This table covers 6 crystals with the cubic perovskite structure. It gives their lattice parameter a and band gap, calculated with r2SCAN. The program was VASP. The mean atomic mass is taken directly from the formula.

| crystal | a (Å) | band gap (eV) | mean atomic mass (u) |
|---|---|---|---|
| LiNbO3 | 3.9298 | 2.09 | 29.6 |
| PbZrO3 | 4.1607 | 2.84 | 69.3 |
| ScAgGe3 | 4.9123 | 0.00 | 74.1 |
| TlSnCl3 | 5.5184 | 0.73 | 85.9 |
| ZrAlPd3 | 4.5037 | 0.00 | 87.5 |
| CsSnBr3 | 5.8431 | 0.69 | 98.3 |

There is a positive tendency. Where the mean atomic mass is higher, the lattice parameter a is mostly larger too. Compare ZrAlPd3 and ScAgGe3. The mean atomic mass of ZrAlPd3 is higher: 87.5 u against 74.1 u. But its lattice parameter a is smaller: 4.5037 Å against 4.9123 Å. The lattice parameter a is largest for CsSnBr3, 5.8431 Å, and smallest for LiNbO3, 3.9298 Å.